**Films that contain tin and their band gap, ionisation energy and electron affinity**

SIESTA 5.4.2 was used with WC for all entries. The table holds band gap, ionisation energy and electron affinity. It covers 10 films that contain tin. These calculations used fixed structures. They had been relaxed earlier with PBEsol.

| crystal | crystal structure | film | band gap (eV) | ionisation energy (eV) | electron affinity (eV) |
|---|---|---|---|---|---|
| SnC(110) | zinc blende | 7.1 Å, H-capped | 2.15 | 4.51 | 2.37 |
| Si4GeSn(010) | Cm | 4.0 Å, H-capped | 2.01 | 4.98 | 2.97 |
| Ge3Sn(110) | C2/m | 4.0 Å, H-capped | 2.31 | 5.35 | 3.04 |
| SiGe2Sn(11-20) | P3m1 | 8.2 Å, H-capped | 1.37 | 4.59 | 3.22 |
| SnPb4TeSe4(11-20) | R3m | 4.3 Å | 1.36 | 4.64 | 3.28 |
| Si3Sn(11-20) | R3m | 6.0 Å, H-capped | 1.40 | 4.75 | 3.35 |
| Ge2Sn(11-20) | P3m1 | 8.5 Å, H-capped | 0.83 | 4.40 | 3.57 |
| SnPb2TeSe2(100) | Immm | 8.7 Å | 0.33 | 4.12 | 3.78 |
| CdSnTe2(11-20) | R-3m | 4.4 Å | 0.83 | 4.86 | 4.03 |
| CdSnP2(11-20) | P3m1 | 8.3 Å | 0.70 | 5.09 | 4.39 |

Among these crystals, CdSnP2(11-20) has the largest electron affinity. SnC(110) has the smallest one. A larger band gap mostly goes with a smaller electron affinity. The link is not strict. Ge3Sn(110) and SnC(110) break this trend. Ge3Sn(110) has the larger band gap of the two, 2.31 eV against 2.15 eV. Yet its electron affinity is larger: 3.04 eV against 2.37 eV.